### Table of band gap, ionisation energy and electron affinity for films with (11-20) faces

Below are the band gap, ionisation energy and electron affinity of 11 films with (11-20) faces. The calculations used PBE+rVV10L as implemented in VASP 6.6.1. All structures had been relaxed beforehand with PBEsol.

| crystal | crystal structure | film | band gap (eV) | ionisation energy (eV) | electron affinity (eV) |
|---|---|---|---|---|---|
| MgTiBi2O6(11-20) | R-3 | 11.3 Å | 1.970 | 5.69 | 3.72 |
| InN(11-20) | wurtzite | 7.1 Å | 0.524 | 5.39 | 4.87 |
| InAlN2(11-20) | P3m1 | 9.9 Å | 1.022 | 5.34 | 4.32 |
| SiC3(11-20) | R3m | 5.6 Å | 0.457 | 5.11 | 4.66 |
| BeGeAs2(11-20) | R3m | 7.6 Å | 0.223 | 4.96 | 4.74 |
| Pb2SeS(11-20) | R-3m | 4.2 Å | 1.615 | 4.78 | 3.17 |
| Ge(11-20) | P6_3/mmc | 8.0 Å, H-capped | 1.395 | 4.66 | 3.26 |
| PtTeS(11-20) | P3m1 | 3.8 Å | 0.659 | 4.56 | 3.90 |
| Sn3Te2Se(11-20) | P-3m1 | 8.7 Å | 0.443 | 4.47 | 4.03 |
| SrMg4PbC2O2(11-20) | – | 8 Å, Pb at the surface | 0.528 | 3.93 | 3.40 |
| ZrSiC2(11-20) | R3m | 9.9 Å | 0.763 | 3.69 | 2.93 |

The electron affinity is largest for InN(11-20), at 4.87 eV, and smallest for ZrSiC2(11-20), at 2.93 eV. Crystals with a larger band gap mostly have a smaller electron affinity. The tendency does not hold for MgTiBi2O6(11-20) and ZrSiC2(11-20). Although MgTiBi2O6(11-20) has a larger band gap (1.970 eV against 0.763 eV), its electron affinity of 3.72 eV is larger than the 2.93 eV of ZrSiC2(11-20). InAlN2(11-20) and SrMg4PbC2O2(11-20) also go against the tendency. With 1.022 eV, InAlN2(11-20) has a larger band gap than SrMg4PbC2O2(11-20) with 0.528 eV. Its electron affinity is nevertheless larger: 4.32 eV against 3.40 eV. InN(11-20) and SrMg4PbC2O2(11-20) share almost the same band gap (0.524 eV and 0.528 eV). The electron affinity still differs clearly, 4.87 eV for InN(11-20) against 3.40 eV for SrMg4PbC2O2(11-20).